We calculate net spin moment per atom, band gap on the k-point mesh and volume per atom for 9 crystals that contain vanadium with PBE+U, using VASP 6.6.1, and list them below. A gap below 0.1 eV counts as zero. Whether every crystal listed can be made remains open, since calculations of this kind do not show it. Some exist only on paper.

| crystal | structure | net moment per atom (μB) | gap on the k-point mesh (eV) | volume per atom (Å³) |
|---|---|---|---|---|
| CaV4Mn3O12 | Cm | 0.950 | 0.29 | 10.7 |
| SrVBO4 | Ccc2 | 0.286 | 1.32 | 15.8 |
| Li2VF6 | P4_2/mnm | 0.111 | 2.18 | 11.0 |
| V6PbO15 | Cm | 0.091 | 0.26 | 13.0 |
| Sr8VPt3O16 | I-4 | 0.036 | 0.61 | 14.3 |
| RbVI2O8 | P-1 | 0.000 | 2.75 | 17.6 |
| RbLaV2O7 | P4/mmm | 0.000 | 0.69 | 13.9 |
| VTl3F6 | R-3m | 0.000 | 2.56 | 20.7 |
| CsVInF5 | Imma | 0.000 | 0.19 | 20.9 |

A larger net spin moment per atom mostly comes with a smaller volume per atom. Exceptions exist, among them SrVBO4 and V6PbO15. The net spin moment per atom of SrVBO4 is larger (0.286 μB versus 0.091 μB), while its volume per atom is larger (15.8 Å³ versus 13.0 Å³).